Calculated minimum direct gaps for crystals of three elements

Table of minimum direct gaps for 11 crystals of three elements. The calculations were done in GPAW with GLLB-SC. Structures come from an earlier relaxation with PBE. The mean atomic mass doesn't depend on the calculations at all. It follows from the formula.

```
crystal          structure  mean atomic mass (u)  minimum direct gap (eV)
Mg5ZnSe6                R3                 55.06                    4.229
Zn2SeS              P6_3mc                 60.45                    2.448
Cd3SeS2               P3m1                 80.05                    1.623
GaCuO2            P6_3/mmc                 41.32                    2.678
SrPbF4                R-3m                 61.80                    8.079
Zr3HfS8                 P1                 59.05                    2.011
GaInN2               P-4m2                 53.14                    0.853
CaTiO3    cubic perovskite                 27.19                    4.351
Al2GaN3                 Pm                 27.62                    4.781
CsCu2I3               Cmcm                106.78                    4.209
SiPbO3                 R32                 56.66                    2.258
```

The minimum direct gap runs from 0.853 eV for GaInN2 up to 8.079 eV for SrPbF4. There is no obvious pattern linking mean atomic mass to minimum direct gap among these crystals. Mg5ZnSe6 and CsCu2I3 have nearly the same minimum direct gap (4.229 eV and 4.209 eV) but clearly different mean atomic masses: 55.06 u and 106.78 u.